The following table holds the mean nearest-neighbour distance, transverse speed of sound and longitudinal speed of sound of 7 crystals of three elements. All values come from calculations with LDA in VASP.

| crystal | mean nearest-neighbour distance (Å) | transverse speed of sound (km/s) | longitudinal speed of sound (km/s) |
|---|---|---|---|
| VWSi2 (Pmmm) | 2.493 | 3.24 | 6.15 |
| CuSbCl4 (P2/m) | 2.463 | 1.64 | 3.67 |
| Mn2FeNi (P4/mmm) | 2.391 | 4.35 | 7.70 |
| NaInO2 (R-3m) | 2.240 | 3.30 | 5.75 |
| NaRhO2 (R-3m) | 2.114 | 3.46 | 6.21 |
| Ba2Pt3O8 (R-3m) | 2.093 | 1.93 | 4.51 |
| SiPbO4 (Cmmm) | 1.844 | 2.74 | 6.16 |

VWSi2 has the largest mean nearest-neighbour distance in the table (2.493 Å), and SiPbO4 has the smallest mean nearest-neighbour distance (1.844 Å). For these crystals, knowing the longitudinal speed of sound tells us little about the mean nearest-neighbour distance.